We calculate the substitution energy, distance to the site's neighbours and change in volume per atom of 8 point defects in crystals that contain silicon with BEEF-vdW, using VASP, and collect the results below.

\begin{tabular}{lrrrrr}
\hline
crystal & crystal structure & defect & substitution energy (eV) & mean distance to neighbours (Å) & change in volume (\%) \\
\hline
Nb2Si3C5 & P3m1 & N-doped, cell of 40 atoms & -1.655 & 1.991 & -0.42 \\
NiSi2 & fluorite & Cu-doped, cell of 48 atoms & -0.654 & 2.488 & -0.05 \\
PtSi & Pnma & Zr-doped, cell of 32 atoms & 0.613 & 2.788 & 1.14 \\
HfNi2Si2 & I4/mmm & As-doped, cell of 45 atoms & 0.759 & 2.338 & 0.49 \\
Si4GeC2 & R3m & Al-doped, cell of 42 atoms & 0.765 & 2.327 & 0.02 \\
Mg8SiGe3 & Pm-3m & Bi-doped, cell of 24 atoms & 0.812 & 2.985 & 3.35 \\
AlCo2Si2 & P-3m1 & As-doped, cell of 45 atoms & 1.054 & 2.616 & 0.69 \\
Y2Si2O7 & C2/m & Sr-doped, cell of 33 atoms & 3.876 & 2.565 & 2.61 \\
\hline
\end{tabular}

Crystals with a larger distance to the site's neighbours mostly have a larger change in volume per atom as well. One exception is Cu-doped NiSi2 compared with As-doped HfNi2Si2. Its distance to the site's neighbours is larger (2.488 Å against 2.338 Å), while its change in volume per atom is smaller (-0.05 % against 0.49 %). At 2.985 Å, the distance to the site's neighbours of Bi-doped Mg8SiGe3 is the largest in the set. N-doped Nb2Si3C5 has the smallest, 1.991 Å.